Calculations with r2SCAN, run in VASP, provide the maximum gap near the Fermi level, maximum atomic spin moment and distance to the site's neighbours of the 6 point defects in crystals that contain titanium listed below.

```
crystal,crystal structure,defect,max. gap near the Fermi level (eV),max. spin moment of an atom (μB),mean distance to neighbours (Å)
HfTiO4,P2_12_12,"Nb-doped, cell of 24 atoms",3.111,0.370,2.01
TiO2,Pbcn,12.5% Ga,2.644,0.217,1.99
ZrTi2Pb3O9,Pm,5.56% N,1.458,0.517,2.12
KLaTi2O6,P4/mmm,4.17% N,1.357,0.494,2.00
Ba2TiPbO6,Fm-3m,"N-doped, cell of 30 atoms",0.661,0.611,2.11
TiVO3,R3c,"Mn-doped, cell of 40 atoms",0.436,4.356,2.13
```

The distance to the site's neighbours is largest for Mn-doped TiVO3, with 2.13 Å, and smallest for TiO2 with 12.5% Ga, with 1.99 Å. A larger maximum atomic spin moment is usually accompanied by a larger distance to the site's neighbours in this table. Not every pair follows the trend. KLaTi2O6 with 4.17% N, whose maximum atomic spin moment is larger than that of Nb-doped HfTiO4 (0.494 μB versus 0.370 μB), has a distance to the site's neighbours of 2.00 Å, which is smaller than the 2.01 Å found for Nb-doped HfTiO4.